# Values of band gap and mean nearest-neighbour distance in a set of crystals of space group C2

Below are PBEsol values of band gap and mean nearest-neighbour distance for 10 crystals of space group C2, all calculated with CP2K 2026.2.

```
crystal,band gap (eV),mean nearest-neighbour distance (Å)
Si3Ge5Pb2,0.0,2.494
Cu4AuSn,0.0,2.616
NiCu4Sn,0.0,2.557
AgAu2Pt3,0.0,2.784
Ga2In3P5,0.9,2.426
ZrHfSe2S2,1.4,2.431
K2TaNbO6,3.8,2.094
Li2TaNbO6,3.8,1.981
Na2TaNbO6,3.9,2.039
ZrSi2O6,5.1,1.666
```

Here the band gap does not rise or fall monotonically along the group: Li2TaNbO6 3.8 eV, Na2TaNbO6 3.9 eV, K2TaNbO6 3.8 eV. A larger mean nearest-neighbour distance mostly goes with a smaller band gap, though not in every case. ZrHfSe2S2 runs against this trend: its mean nearest-neighbour distance is larger than that of Ga2In3P5 (2.431 Å against 2.426 Å), yet its band gap is larger (1.4 eV against 0.9 eV). The mean band gap is 4.1 eV among the 4 crystals that contain oxygen and 0.4 eV among the rest.